This table covers 9 crystals with the cubic Laves structure. It shows density, formation energy and lattice parameter a. These were computed with PBE, using GPAW.

```
crystal,density (g/cm³),formation energy (eV/atom),a (Å)
Au2P,12.1,0.629,7.7653
Zn2Pb,9.0,0.111,7.9450
In2Pb,8.3,0.059,8.8934
CdAg2,9.0,0.031,7.8497
Co2Mo,9.7,0.031,6.6317
CsBi2,7.7,-0.287,9.8131
ScAl2,3.0,-0.489,7.5877
LaAl2,4.7,-0.501,8.1510
YAl2,3.9,-0.544,7.8749
```

As a rule, a higher density comes with a higher formation energy. The rule is not strict. The tendency does not hold for CdAg2 and In2Pb. The density is 9.0 g/cm³ for CdAg2 and 8.3 g/cm³ for In2Pb. The formation energy is 0.031 eV/atom for CdAg2 and 0.059 eV/atom for In2Pb, so lower for CdAg2.

Au2P has the highest formation energy, at 0.629 eV/atom. YAl2 has the lowest, at -0.544 eV/atom. Consider ScAl2 -0.489 eV/atom, YAl2 -0.544 eV/atom, LaAl2 -0.501 eV/atom. Here the formation energy changes direction along the group.